For 15 crystals that contain aluminium we calculated the band gaps with PBEsol, using GPAW 26.7.0. The results are collected in the table below. Structural relaxation was done separately, with PBE, ahead of the calculations reported here. Do not count the mean atomic mass among the computed results. It is fixed by the formula.

```
crystal              band gap (eV)  mean atomic mass (u)
TiTaAlCo (Pmmm)                0.0                 78.68
ScAl2Ru3 (P-3m1)               0.0                 67.02
AlRh (CsCl type)               0.0                 64.95
Al6Sb3As2P (Cm)                0.3                 59.00
YAlCo3Si (P6_3/mmc)            0.0                 53.46
ScAlIn4N6 (Cm)                 0.7                 51.27
Al3Co2Cu3 (P-6m2)              0.0                 48.68
SrCaHfAlO6 (F-43m)             0.0                 42.92
Y2AlGaN4 (P3m1)                1.1                 41.32
BaZrAl2O6 (R32)                3.0                 37.85
AlCuO2 (R-3m)                  1.8                 30.63
ZrAl4C4 (P-3m1)                0.0                 27.47
YAl4N5 (I4/m)                  2.4                 26.69
ScAlO3 (R-3)                   4.4                 23.99
AlBN2 (P-4m2)                  2.9                 16.45
```

- Sorting by band gap and by mean atomic mass gives broadly opposite orders, since crystals with a larger band gap tend to have a lower mean atomic mass.
- A counterexample: ScAlIn4N6 (band gap 0.7 eV, mean atomic mass 51.27 u) and ZrAl4C4 (band gap 0.0 eV, mean atomic mass 27.47 u). The band gap of ScAlIn4N6 is larger, yet its mean atomic mass is higher.
- For the 4 crystals that contain oxygen, the mean band gap comes to 2.3 eV. For all others it comes to 0.7 eV.

These results do not establish that each crystal can be made. Some of them exist only as calculated structures.